# Elastic constant C44, volume per atom and elastic constant C33 of crystals of space group P3m1

Calculated values of the elastic constant C44, volume per atom and elastic constant C33 for 7 crystals of space group P3m1 are collected in the table. The calculations used PBE in the unnamed plane-wave code.

| crystal | C44 (GPa) | volume per atom (Å³) | C33 (GPa) |
|---|---|---|---|
| Sc2GaN3 | 65 | 13.6 | 136.93 |
| TiSi5C6 | 40 | 10.9 | 468.92 |
| ZnCuO2 | 25 | 12.0 | 194.88 |
| In4SbAs3 | 19 | 31.3 | 89.58 |
| CdHg2S3 | 14 | 26.6 | 82.91 |
| Si2SnPb5 | 11 | 36.4 | 59.04 |
| RbTlSnF6 | 4 | 18.4 | 24.96 |

In most cases, a crystal with a larger volume per atom has a lower elastic constant C33. Compare In4SbAs3 with RbTlSnF6. The volume per atom of In4SbAs3 is larger (31.3 Å³ against 18.4 Å³), while its elastic constant C33 is higher (89.58 GPa against 24.96 GPa). At the top of the range of volume per atom is Si2SnPb5 with 36.4 Å³. At the bottom is TiSi5C6 with 10.9 Å³.

Since PBE usually gives volumes slightly larger than measured, the densities it gives are slightly too low.